## Table of change in volume per atom and distance to the site's neighbours for point defects in crystals that contain niobium

The table lists the change in volume per atom and distance to the site's neighbours of 9 point defects in crystals that contain niobium, calculated with PBEsol in GPAW.

| crystal | crystal structure | defect | change in volume (%) | mean distance to neighbours (Å) |
|---|---|---|---|---|
| Nb4InC3 | P6_3/mmc | 12.5% Zr | 1.471 | 2.30 |
| Nb3Al | Pm-3n | 4.17% Zr | 0.790 | 3.03 |
| NbWC | P3m1 | Ta-doped, cell of 27 atoms | 0.539 | 2.15 |
| Nb2CrCo3 | P6_3/mmc | 25% Zn | 0.435 | 2.40 |
| NbCr2 | cubic Laves | 25% Ta | -0.095 | 2.88 |
| Nb3Sn | Pm-3n | 25% Sb | -0.321 | 2.92 |
| Nb3Al2Mo3 | Pmm2 | 25% Ge | -0.429 | 2.80 |
| TaNbP2 | Cm | 25% Ti | -0.447 | 2.50 |
| TaNbC2 | P-6m2 | W-doped, cell of 32 atoms | -0.547 | 2.12 |

Across these crystals, the change in volume per atom gives no clear indication of the distance to the site's neighbours.